### Computed elastic constant C12, entropy at 298 K and linear thermal expansion coefficient at 300 K for a set of crystals of space group Pm-3n

For 16 crystals of space group Pm-3n, the table gives the elastic constant C12, entropy at 298 K and linear thermal expansion coefficient at 300 K as calculated with PBEsol. The calculations were run in Quantum ESPRESSO 7.5.

| crystal | C12 (GPa) | entropy at 298 K (J/(K·mol of atoms)) | linear thermal expansion at 300 K (×10⁻⁶/K) |
|---|---|---|---|
| Mo3Ge | 152.48 | 28.4 | 6.29 |
| Ta3Sb | 112.60 | 36.5 | 6.99 |
| Ti3Pt | 121.10 | 31.8 | 9.04 |
| Hf3Ge | 63.77 | 42.9 | 10.12 |
| Nb3Ir | 133.07 | 33.4 | 5.41 |
| Zr3Au | 73.49 | 39.2 | 8.74 |
| Zr3Sn | 66.22 | 38.9 | 9.13 |
| AlMo3 | 129.98 | 25.1 | 5.82 |
| Nb3Sb | 113.41 | 31.7 | 6.95 |
| Ta3Au | 118.99 | 42.4 | 7.35 |
| V3Si | 197.17 | 24.3 | 7.12 |
| Zr3Hg | 57.18 | 38.2 | 8.99 |
| GaMo3 | 142.99 | 28.1 | 6.19 |
| Al3Pt | 116.22 | 34.3 | 20.57 |
| Mo3Si | 151.90 | 25.1 | 5.72 |
| Nb3Os | 142.39 | 32.2 | 5.30 |

The elastic constant C12 mostly runs against the entropy at 298 K, so that a higher entropy at 298 K tends to come with a lower elastic constant C12. Nb3Sb and Nb3Ir are one counterexample. The entropy at 298 K of Nb3Ir (33.4 J/(K·mol of atoms)) is higher than that of Nb3Sb (31.7 J/(K·mol of atoms)), but the elastic constant C12 of Nb3Ir (133.07 GPa) is higher than that of Nb3Sb (113.41 GPa).

Ta3Au and Ta3Sb also depart from the tendency: the entropy at 298 K is higher for Ta3Au (42.4 J/(K·mol of atoms)) than for Ta3Sb (36.5 J/(K·mol of atoms)), whereas the elastic constant C12 is higher for Ta3Au (118.99 GPa) than for Ta3Sb (112.60 GPa). Of the crystals in the table, V3Si has the highest elastic constant C12, at 197.17 GPa, and Zr3Hg has the lowest, at 57.18 GPa.